## Crystals with the fluorite structure: formation energy, Young's modulus and lattice parameter a

Below are formation energy, Young's modulus and lattice parameter a of 13 crystals with the fluorite structure. All values were calculated with SevenNet-0 in SevenNet.

```
crystal	formation energy (eV/atom)	Young's modulus (GPa)	a (Å)
CaF2	-3.902	90.1	5.519
BaF2	-3.880	69.1	6.274
HfO2	-3.509	276.3	5.075
ZrO2	-3.310	245.6	5.149
TiO2	-2.878	256.4	4.823
CdF2	-2.157	54.4	5.483
SnO2	-1.451	159.6	5.146
CoSi2	-0.478	36.9	5.363
NiSi2	-0.375	64.2	5.437
NiGe2	-0.217	49.0	5.749
CoGe2	-0.172	40.2	5.674
AuBi2	-0.059	27.3	7.071
CoRh2	0.428	63.1	5.631
```

A higher formation energy generally goes with a lower Young's modulus here, though not in every case. Compare CoRh2 and CoSi2. CoRh2 has a higher formation energy (0.428 eV/atom vs −0.478 eV/atom), but its Young's modulus is higher: 63.1 GPa vs 36.9 GPa. Series with one element going down its group: TiO2 −2.878 eV/atom, ZrO2 −3.310 eV/atom, HfO2 −3.509 eV/atom. Formation energy falls at each step.